# Table of density and entropy at 298 K for crystals of space group Imm2

Using Quantum ESPRESSO with PBEsol, we computed the density and entropy at 298 K of 7 crystals of space group Imm2. The results are listed in the table. The column with the mean atomic mass was added from the formulas and was not an output of the calculations.

| crystal | density (g/cm³) | entropy at 298 K (J/(K·mol of atoms)) | mean atomic mass (u) |
|---|---|---|---|
| B3Sb2As | 5.93 | 19.1 | 58.48 |
| BaSrLi2P2 | 3.59 | 31.2 | 50.13 |
| Sc3AlN4 | 3.66 | 15.0 | 27.23 |
| Al2BP3 | 2.55 | 17.9 | 26.28 |
| AlB2P3 | 2.77 | 14.2 | 23.59 |
| B3P2N | 3.15 | 8.4 | 18.06 |
| Mg4H5F3 | 2.10 | 14.0 | 13.27 |

At the top end, the entropy at 298 K of BaSrLi2P2 was 31.2 J/(K·mol of atoms). At the bottom end was B3P2N, with an entropy at 298 K of 8.4 J/(K·mol of atoms). I found that a higher mean atomic mass usually went together with a higher entropy at 298 K. B3Sb2As and BaSrLi2P2 went against this. With 58.48 u, B3Sb2As had a higher mean atomic mass than BaSrLi2P2, which had 50.13 u. Even so, the entropy at 298 K of B3Sb2As, 19.1 J/(K·mol of atoms), was lower than that of BaSrLi2P2, 31.2 J/(K·mol of atoms).